For 7 crystals of space group Imm2 that contain phosphorus, the band gaps were calculated with SCAN. The calculations were run in VASP, and the results are collected in the table. The calculations were done on structures that had previously been relaxed with PBEsol. The mean atomic mass is derived from the formula of each crystal rather than calculated.

| crystal | band gap (eV) | mean atomic mass (u) |
|---|---|---|
| GaIn4Sb3P2 | 0.0 | 96 |
| GaIn2As2P | 0.3 | 80 |
| In3P2N | 0.0 | 70 |
| GaIn2P3 | 1.2 | 65 |
| Al7As2P3N2 | 0.6 | 33 |
| Al3P2N | 0.7 | 26 |
| B3P2N | 0.9 | 18 |

Mean atomic mass and band gap tend to run in opposite directions: where the mean atomic mass is higher, the band gap is mostly smaller. An exception is found for GaIn2P3 and Al3P2N: the mean atomic mass of GaIn2P3 is higher (65 u against 26 u), yet its band gap is larger (1.2 eV against 0.7 eV).